### Mean nearest-neighbour distance and net spin moment per atom of films with (11-20) faces

In this example we look at 9 films with (11-20) faces. For each of them the table gives the mean nearest-neighbour distance and net spin moment per atom, all calculated with PBE using VASP 6.6.1.

```json
[
  {"crystal": "FeNi(11-20)", "crystal structure": "R-3m", "film": "7.6 Å", "mean nearest-neighbour distance (Å)": 2.42, "net moment per atom (μB)": 1.7},
  {"crystal": "FeNi2Pt(11-20)", "crystal structure": "P-6m2", "film": "7.9 Å", "mean nearest-neighbour distance (Å)": 2.47, "net moment per atom (μB)": 1.1},
  {"crystal": "CoCu(11-20)", "crystal structure": "WC type", "film": "5.0 Å", "mean nearest-neighbour distance (Å)": 2.38, "net moment per atom (μB)": 0.9},
  {"crystal": "TiMo2N3(11-20)", "crystal structure": "–", "film": "9 Å, Ti at the surface", "mean nearest-neighbour distance (Å)": 2.10, "net moment per atom (μB)": 0.1},
  {"crystal": "MnFeTe2(11-20)", "crystal structure": "P-3m1", "film": "8.3 Å", "mean nearest-neighbour distance (Å)": 2.63, "net moment per atom (μB)": 1.7},
  {"crystal": "Co2Rh(11-20)", "crystal structure": "CdI2 type", "film": "6.5 Å", "mean nearest-neighbour distance (Å)": 2.42, "net moment per atom (μB)": 1.4},
  {"crystal": "CrAuS2(11-20)", "crystal structure": "R-3m", "film": "5.3 Å", "mean nearest-neighbour distance (Å)": 2.31, "net moment per atom (μB)": 0.8},
  {"crystal": "CoRh(11-20)", "crystal structure": "R-3m", "film": "4.0 Å", "mean nearest-neighbour distance (Å)": 2.43, "net moment per atom (μB)": 1.4},
  {"crystal": "AlCo(11-20)", "crystal structure": "R-3m", "film": "4.1 Å", "mean nearest-neighbour distance (Å)": 2.42, "net moment per atom (μB)": 0.5}
]
```

The net spin moment per atom and the mean nearest-neighbour distance generally go up together here: where the net spin moment per atom is larger, the mean nearest-neighbour distance is usually larger too. An exception can be found in FeNi(11-20) and FeNi2Pt(11-20). With 1.7 μB, FeNi(11-20) has a larger net spin moment per atom than FeNi2Pt(11-20) with 1.1 μB, yet its mean nearest-neighbour distance (2.42 Å) is smaller than the mean nearest-neighbour distance of FeNi2Pt(11-20) (2.47 Å).